The table below lists the change in volume per atom and distance to the site's neighbours of 15 point defects in crystals that contain aluminium, all calculated with PBEsol in VASP 6.6.1.

| crystal | crystal structure | defect | change in volume (%) | mean distance to neighbours (Å) |
|---|---|---|---|---|
| Al2InN3 | P3m1 | 25% Pb | 11.28 | 2.31 |
| AlH6ClO4 | C2/c | I-doped, cell of 48 atoms | 4.67 | 2.36 |
| Ti4AlN3 | P6_3/mmc | 5.56% Cl | 2.51 | 2.38 |
| Ba2AlSbO6 | Fm-3m | Zn-doped, cell of 40 atoms | 2.22 | 2.06 |
| AlFe3 | Fm-3m | In-doped, cell of 32 atoms | 1.92 | 2.54 |
| Al4CuRh | I422 | Au-doped, cell of 24 atoms | 1.53 | 2.63 |
| AlIn2SbAs2 | P3m1 | Te-doped, cell of 24 atoms | 1.04 | 2.88 |
| VAlC2 | P3m1 | Ti-doped, cell of 32 atoms | 0.84 | 2.10 |
| YAlN2 | P3m1 | 5.56% C | 0.69 | 2.21 |
| Al6Cu2Ru | P-3m1 | Pd-doped, cell of 36 atoms | 0.57 | 2.55 |
| AlIn3Sb2P2 | Cm | Si-doped, cell of 32 atoms | -0.38 | 2.44 |
| Hf2Al4C5 | R-3m | N-doped, cell of 33 atoms | -0.87 | 2.05 |
| Al2PN | R3m | Si-doped, cell of 28 atoms | -0.93 | 2.34 |
| Al2Ga3Sb4As | Imm2 | 12.5% Se | -1.09 | 2.58 |
| Al2SbAs | R3m | Be-doped, cell of 28 atoms | -2.34 | 2.37 |

The change in volume per atom ranges from -2.34 % for Be-doped Al2SbAs up to 11.28 % for Al2InN3 with 25% Pb. Across the table, the distance to the site's neighbours does not follow the change in volume per atom in any clear way. If we separate out the 3 crystals that contain indium, their mean change in volume per atom comes to 3.98 %, compared with 0.81 % for the rest.